## Surface energy, mean nearest-neighbour distance and density of states near the Fermi level of films with (11-20) faces that contain indium

Below are the surface energy, mean nearest-neighbour distance and density of states near the Fermi level of 11 films with (11-20) faces that contain indium. All values were calculated with PBEsol, using Quantum ESPRESSO.

```
crystal          crystal structure   film  surface energy (J/m²)  mean nearest-neighbour distance (Å)  DOS within 0.2 eV of the Fermi level (states/eV per atom)
In2Bi(11-20)              P6_3/mmc  8.1 Å                   0.38                                3.134                                                       0.33
Li5In4(11-20)                P-3m1  4.7 Å                   0.62                                2.837                                                       0.30
InAg(11-20)                WC type  6.3 Å                   0.62                                2.773                                                       0.35
GaInBiSb(11-20)                R3m  6.8 Å                   0.40                                2.739                                                       0.12
In3NiPd(11-20)                P3m1  6.7 Å                   1.05                                2.646                                                       0.48
In2AsP(11-20)                 R-3m  3.9 Å                   0.56                                2.556                                                       0.31
TaInS2(11-20)                P-6m2  8.2 Å                   1.33                                2.511                                                       0.56
In2SbN(11-20)                  R3m  7.8 Å                   0.24                                2.306                                                       0.16
Ti2InC(11-20)             P6_3/mmc  4.7 Å                   2.39                                2.247                                                       0.85
AlInSbN(11-20)                P3m1  9.7 Å                   0.20                                2.113                                                       0.12
InBAsN(11-20)                  R3m  5.2 Å                   0.95                                1.766                                                       0.13
```

The density of states near the Fermi level and the surface energy tend to rise together. In2Bi(11-20) and InBAsN(11-20) run against this tendency. In2Bi(11-20) has the higher density of states near the Fermi level, 0.33 states/eV per atom against 0.13 states/eV per atom, but its surface energy, 0.38 J/m², is lower than the 0.95 J/m² of InBAsN(11-20).